I used VASP with LAK to calculate the degree of spin polarisation near the Fermi level, Fermi velocity and net spin moment per atom for 13 crystals that contain chromium. The table gives the values I obtained. The atomic positions and cell shapes come from a relaxation that I had done before with PBEsol.

| crystal | degree of spin polarisation (%) | mean Fermi velocity (×10⁵ m/s) | net moment per atom (μB) |
|---|---|---|---|
| TaCrN2 (R-3m) | 20.4 | 5.02 | 0.5 |
| CrMoN2 (R-3m) | 26.4 | 4.92 | 0.7 |
| HfCr (WC type) | 26.5 | 3.43 | 1.2 |
| NbCrN2 (R-3m) | 32.3 | 4.51 | 0.5 |
| ZrCrCN (P4/mmm) | 36.9 | 6.35 | 0.6 |
| HfCrCN (P4/mmm) | 37.4 | 6.61 | 0.6 |
| CrCdTeS (P3m1) | 38.9 | 3.65 | 1.0 |
| TiCrCN (P4/mmm) | 41.3 | 4.74 | 0.6 |
| TiCrCN (R3m) | 48.2 | 4.03 | 0.6 |
| CrFeTe2 (P-3m1) | 51.1 | 1.97 | 1.3 |
| CrN (rock salt) | 74.6 | 2.50 | 1.4 |
| MnCrTeS (P3m1) | 90.0 | 3.21 | 0.2 |
| HfCrNO (R3m) | 98.2 | 3.04 | 0.3 |

- I found the highest Fermi velocity for HfCrCN, at 6.61 ×10⁵ m/s, while the lowest belongs to CrFeTe2, at 1.97 ×10⁵ m/s.
- In general I found that a higher Fermi velocity goes together with a lower degree of spin polarisation near the Fermi level, but not in every case.
- I noticed at least one case that does not fit. With 4.74 ×10⁵ m/s, the Fermi velocity of TiCrCN (P4/mmm) is higher than the 3.43 ×10⁵ m/s of HfCr, but the degree of spin polarisation near the Fermi level of TiCrCN (P4/mmm) is higher, at 41.3 % against 26.5 %.
- HfCrCN is another exception: its Fermi velocity is higher than that of CrMoN2 (6.61 ×10⁵ m/s against 4.92 ×10⁵ m/s), but its degree of spin polarisation near the Fermi level is higher (37.4 % against 26.4 %).
- The crystals TiCrCN (P4/mmm) 4.74 ×10⁵ m/s, ZrCrCN 6.35 ×10⁵ m/s, HfCrCN 6.61 ×10⁵ m/s differ only in one element, which moves down a group. Along this series the Fermi velocity increases every time.
- For the 4 crystals that contain carbon, I got a mean Fermi velocity of 5.43 ×10⁵ m/s, compared with 3.58 ×10⁵ m/s for all other crystals in the table.